The change in volume per atom, maximum gap near the Fermi level and distance to the site's neighbours of 13 point defects in crystals that contain zinc are tabulated below. I obtained them from calculations with PBE, carried out in VASP.

```
crystal,crystal structure,defect,change in volume (%),max. gap near the Fermi level (eV),mean distance to neighbours (Å)
Zn3Ga2O6,R3m,16.7% N,0.943,0.339,2.094
Zn3TeSeS,P3m1,"Sb-doped, cell of 36 atoms",0.847,0.379,2.571
MgZn4Se2S3,R3m,16.7% Cl,3.563,0.445,2.725
Zn2GeSnN4,Pc,6.25% C,0.519,0.528,2.071
ZnHgS2,Cm,11.1% Al,-0.720,0.624,2.300
MgZn2CdS4,R3m,25% P,0.770,0.718,2.478
ZnSe,wurtzite,"8.33% Al, +2% biaxial strain in the (0001) plane",0.494,1.039,2.465
ZnSiN2,R3m,14.3% B,-3.091,1.042,1.423
MgZn2O3,P3m1,"Sb-doped, cell of 36 atoms",3.935,1.046,2.169
Mg2ZnCdO4,Pm,"Ga-doped, cell of 32 atoms",0.406,1.090,1.900
Zn6SeS5,P3m1,"Ga-doped, cell of 36 atoms",1.273,1.119,2.501
CsLaZnTe3,Cmcm,16.7% Al,0.949,1.497,2.706
ZnGa2O4,spinel,12.5% N,0.747,1.611,2.005
```

ZnGa2O4 with 12.5% N has the largest maximum gap near the Fermi level in the table, at 1.611 eV, and Zn3Ga2O6 with 16.7% N the smallest maximum gap near the Fermi level, at 0.339 eV. Distance to the site's neighbours and maximum gap near the Fermi level do not appear to be related in any obvious way here. Mean maximum gap near the Fermi level: 0.657 eV for the 5 crystals that contain sulfur, 1.024 eV for the others. MgZn4Se2S3 with 16.7% Cl and CsLaZnTe3 with 16.7% Al have nearly the same distance to the site's neighbours (2.725 Å and 2.706 Å) but clearly different maximum gaps near the Fermi level (0.445 eV and 1.497 eV).